## Calculated density of states near the Fermi level and substitution energy for vanadium-doped crystals that contain nitrogen

Here you find 12 vanadium-doped crystals that contain nitrogen, each with its density of states near the Fermi level and substitution energy. These numbers come from r2SCAN calculations run in VASP.

| crystal | crystal structure | defect | DOS within 0.4 eV of the Fermi level (states/eV per atom) | substitution energy (eV) |
|---|---|---|---|---|
| ZrHfN2 | P-6m2 | V-doped, cell of 36 atoms | 0.27 | 2.19 |
| WN | P6_3mc | V-doped, cell of 32 atoms | 0.39 | -2.09 |
| TaNbN2 | P-6m2 | V-doped, cell of 36 atoms | 0.17 | 0.05 |
| TiMoN2 | P3m1 | V-doped, cell of 32 atoms | 0.51 | -1.20 |
| Zr2Ti3N5 | R-3m | V-doped, cell of 40 atoms | 0.39 | 1.67 |
| W2MoN3 | Cm | V-doped, cell of 36 atoms | 0.51 | -2.20 |
| TaMoN2 | P-6 | V-doped, cell of 36 atoms | 0.49 | -1.96 |
| TiTaCN | R3m | V-doped, cell of 52 atoms | 0.32 | 1.43 |
| TiNb2N3 | Cmcm | V-doped, cell of 24 atoms | 0.35 | 1.29 |
| HfTiN2 | P4/mmm | V-doped, cell of 32 atoms | 0.39 | 1.55 |
| HfTiCN | I-4m2 | V-doped, cell of 32 atoms | 0.29 | 1.59 |
| TaW2MoN4 | P-3m1 | V-doped, cell of 32 atoms | 0.43 | -0.45 |

V-doped ZrHfN2 has the highest substitution energy of all entries (2.19 eV), while V-doped W2MoN3 has the lowest (-2.20 eV). In most cases, the crystal with the higher substitution energy has the lower density of states near the Fermi level.

An exception: V-doped Zr2Ti3N5 has a substitution energy of 1.67 eV and V-doped TaNbN2 one of 0.05 eV, so the substitution energy of V-doped Zr2Ti3N5 is higher. Even so, the density of states near the Fermi level of V-doped Zr2Ti3N5 (0.39 states/eV per atom) is higher than that of V-doped TaNbN2 (0.17 states/eV per atom). The 4 crystals that contain molybdenum have a mean substitution energy of -1.45 eV, while the others average 0.96 eV. The defect energies are for neutral defects, with atoms exchanged with the pure elements.